Results for films with (010) faces: ionisation energy and band gap

This memo covers 21 films with (010) faces. For each one the table gives ionisation energy and band gap, as calculated with HSE06@PBE in GPAW. The crystal structures had been relaxed beforehand with LDA.

| crystal | crystal structure | film | ionisation energy (eV) | band gap (eV) |
|---|---|---|---|---|
| Ge5Te4S(010) | Cm | 4.1 Å | 4.7 | 0.848 |
| AlGa2In2As5(010) | Cm | 6.1 Å | 5.4 | 0.848 |
| AlIn3As4(010) | Cm | 6.3 Å | 5.3 | 0.868 |
| ZnHg2Te2S(010) | – | 13 Å, S at the surface | 5.4 | 0.918 |
| Ga2Te3(010) | Cc | 14.2 Å | 5.1 | 0.953 |
| Si2Ge3Sn(010) | Imm2 | 12.0 Å, H-capped | 4.5 | 1.186 |
| AlGa4As5(010) | Cm | 8.0 Å | 5.4 | 1.656 |
| GeSnS2(010) | Cm | 3.9 Å | 5.3 | 1.705 |
| Zn2CdHg2Te5(010) | Cm | 6.6 Å | 5.4 | 2.045 |
| Ga3AlAs4(010) | Cm | 7.9 Å | 5.6 | 2.063 |
| Al2In2As3P(010) | Cm | 4.1 Å | 5.8 | 2.443 |
| ZrPbS3(010) | Pnma | 5.6 Å | 6.0 | 2.560 |
| GaAl3As4(010) | Cm | 4.0 Å | 6.1 | 2.693 |
| HfSiO4(010) | Cmmm | 12.9 Å | 8.5 | 3.565 |
| NbAlO4(010) | Cmmm | 12.9 Å | 8.2 | 3.571 |
| Ta2O5(010) | Cmmm | 6.4 Å | 6.8 | 3.830 |
| MgZn2S3(010) | Cc | 17.2 Å | 6.8 | 3.908 |
| CsPbBr3(010) | Pnma | 4.5 Å | 6.4 | 4.056 |
| Si2N2O(010) | Cmc2_1 | 5.5 Å | 7.2 | 4.078 |
| ZrHfO4(010) | Pc | 15.0 Å | 8.2 | 5.395 |
| SiO2(010) | Cc | 4.3 Å | 9.7 | 7.413 |

For ionisation energy, the range runs from 4.5 eV for Si2Ge3Sn(010) up to 9.7 eV for SiO2(010). Sorting by ionisation energy mostly sorts by band gap as well: crystals with a higher ionisation energy generally show a larger band gap. AlGa2In2As5(010) goes against this: its ionisation energy is higher than that of Si2Ge3Sn(010) (5.4 eV against 4.5 eV), yet its band gap is smaller (0.848 eV against 1.186 eV). Crystals that contain oxygen (6 of them) average 8.1 eV in ionisation energy, compared with 5.5 eV for the remainder.